Calculated values of substitution energy and density of states near the Fermi level for 7 point defects in crystals that contain thallium follow. Method: PBEsol. Program: GPAW.

```
crystal  crystal structure                                                              defect  substitution energy (eV)  DOS within 0.4 eV of the Fermi level (states/eV per atom)
SrTl                P4/mmm  K-doped, +2.4% biaxial strain in the (001) plane, cell of 32 atoms                     1.030                                                      0.582
LiTlNi2           P6_3/mmc                                          Cd-doped, cell of 24 atoms                     0.378                                                      0.720
Li5Tl2                R-3m                                          Cd-doped, cell of 28 atoms                     0.297                                                      0.352
Tl2BiSb             P4/mmm                                           S-doped, cell of 32 atoms                     0.199                                                      0.531
Zr3Tl                Pm-3n                                          Bi-doped, cell of 32 atoms                    -0.160                                                      1.045
TlNi2S2             I4/mmm                                          Fe-doped, cell of 25 atoms                    -0.229                                                      0.879
Ca2LiTl            Heusler                                          Ge-doped, cell of 32 atoms                    -0.368                                                      0.496
```

The density of states near the Fermi level and the substitution energy show no consistent connection here.